For 8 crystals of space group R3m, the density and volume per atom were obtained from PW91 calculations carried out in SIESTA 5.4.2, and the results are compiled below. The values of the mean atomic mass are derived from the composition alone and are not results of the calculations.

| crystal | density (g/cm³) | mean atomic mass (u) | volume per atom (Å³) |
|---|---|---|---|
| Al4Ga3Sb5As2 | 4.455 | 76.84 | 28.64 |
| Mg3Hg2SeS4 | 4.457 | 68.13 | 25.38 |
| GaIn3As3P | 5.010 | 83.74 | 27.76 |
| Ba4GeTe4Se | 5.174 | 121.13 | 38.88 |
| Al2NiAg | 6.089 | 55.13 | 15.03 |
| ZnHgTeSe | 6.681 | 118.14 | 29.36 |
| Hg5SeS4 | 7.495 | 121.02 | 26.81 |
| ZrHfCN | 9.848 | 73.93 | 12.47 |

In most cases, the volume per atom is larger where the mean atomic mass is higher. An exception is provided by Hg5SeS4 and Al4Ga3Sb5As2: Hg5SeS4 has the higher mean atomic mass (121.02 u against 76.84 u), yet its volume per atom is smaller (26.81 Å³ against 28.64 Å³). A mean volume per atom of 30.11 Å³ is found for the 4 crystals that contain selenium, and of 20.98 Å³ for the others.